### Calculated mean nearest-neighbour distance and density for a set of crystals of space group Imm2 that contain sulfur

Here we give the mean nearest-neighbour distance and density for 16 crystals of space group Imm2 that contain sulfur. These are calculated values, obtained with SevenNet-0 in SevenNet 0.13.0. The mean atomic mass is not a calculated result. It follows directly from the chemical formula.

| crystal | mean atomic mass (u) | mean nearest-neighbour distance (Å) | density (g/cm³) |
|---|---|---|---|
| Be8S7O | 19.53 | 1.961 | 2.36 |
| Na3LiZn2S4 | 33.49 | 2.495 | 2.76 |
| Ti2SO | 35.95 | 2.189 | 4.65 |
| Li4Ag4SO3 | 44.94 | 2.070 | 4.62 |
| Li4Ag4S3O | 47.62 | 2.229 | 3.83 |
| Zn2CdSeS2 | 64.38 | 2.430 | 4.61 |
| GaInTeS2 | 75.25 | 2.434 | 4.09 |
| ZnCd2TeS2 | 80.32 | 2.543 | 4.91 |
| Cd2HgS3 | 86.93 | 2.581 | 5.43 |
| Cd3Se2S | 87.87 | 2.613 | 5.09 |
| ReMoTe2S2 | 100.25 | 2.508 | 7.25 |
| GeSb2Te3S | 104.43 | 2.779 | 5.62 |
| Nb2PbS | 106.27 | 2.572 | 9.11 |
| MgHg2Te2S | 118.79 | 2.707 | 6.11 |
| ZnHg2Te2S | 125.64 | 2.659 | 6.76 |
| GeBi2Te3S | 129.35 | 2.839 | 6.55 |

The density ranges from 2.36 g/cm³ for Be8S7O to 9.11 g/cm³ for Nb2PbS. In this set, a higher mean atomic mass generally comes with a higher density, although the relation is not strict. Compare GaInTeS2 and Ti2SO. The mean atomic mass of GaInTeS2 (75.25 u) is higher than that of Ti2SO (35.95 u), but the density of GaInTeS2 (4.09 g/cm³) is lower than that of Ti2SO (4.65 g/cm³). For GaInTeS2 the volume per atom is 30.56 Å³, while for Ti2SO it is 12.83 Å³. This difference is why GaInTeS2 is the less dense crystal, even though its atoms are heavier. GeSb2Te3S and Nb2PbS have nearly the same mean atomic mass (104.43 u and 106.27 u), but their density differs clearly: 5.62 g/cm³ against 9.11 g/cm³.